# Crystals that contain antimony: bulk modulus and volume per atom

Calculations with MACE-MPA-0+D3(BJ) in MACE supplied the bulk modulus and volume per atom for the 10 crystals that contain antimony listed here.

```
crystal                bulk modulus (GPa)  volume per atom (Å³)
TaSbO4 (Cmmm)                         158                13.842
Sr2InSbO6 (P4/mmm)                    125                13.925
TaSbO5 (Pmmm)                         184                14.094
Ti4Co4Sb3As (P-43m)                   192                15.988
TaFeSb (half-Heusler)                 248                16.773
Sb8SeS11 (Pm)                          29                24.302
Ga2In4Sb3P3 (Cm)                       57                27.779
Bi3Sb3Te6Se2S (Cm)                     35                30.696
Bi4Sb2Te9 (C2/m)                       39                33.170
BiSbI6 (R3)                             9                40.830
```

Among these crystals, TaFeSb has the highest bulk modulus, at 248 GPa, and BiSbI6 the lowest, at 9 GPa. Where the bulk modulus is higher, the volume per atom is generally smaller. The tendency does not hold everywhere. For TaFeSb, the bulk modulus is 248 GPa, above the 158 GPa of TaSbO4, but the volume per atom of TaFeSb, 16.773 Å³, is larger than that of TaSbO4, 13.842 Å³.